# A table of films with (110) faces that contain ruthenium and their surface energy and mean nearest-neighbour distance

Below you will find 8 films with (110) faces that contain ruthenium, each with its surface energy and mean nearest-neighbour distance. These numbers were calculated, not measured: the method is PET-OMat-S, and the program is UPET.

| crystal | crystal structure | film | surface energy (J/m²) | mean nearest-neighbour distance (Å) |
|---|---|---|---|---|
| Fe2Ni3Ru(110) | P4/mmm | 3.5 Å | 2.4 | 2.41 |
| Al5Co4Ru(110) | P4/mmm | 8.1 Å | 2.1 | 2.45 |
| Co2Rh2Ru(110) | I4/mmm | 5.6 Å | 2.6 | 2.49 |
| Ti2RuRe(110) | Heusler | 4.4 Å | 2.5 | 2.53 |
| VRu(110) | CsCl type | 12.6 Å | 2.2 | 2.54 |
| HgRu2Si(110) | P4/mmm | 4.1 Å | 1.5 | 2.56 |
| TiRu(110) | CsCl type | 13.1 Å | 2.5 | 2.62 |
| PtRu(110) | P4/mmm | 7.6 Å | 2.4 | 2.64 |

The largest mean nearest-neighbour distance belongs to PtRu(110) (2.64 Å), and the smallest to Fe2Ni3Ru(110) (2.41 Å). For this set of crystals, there is no clear link between the mean nearest-neighbour distance and the surface energy.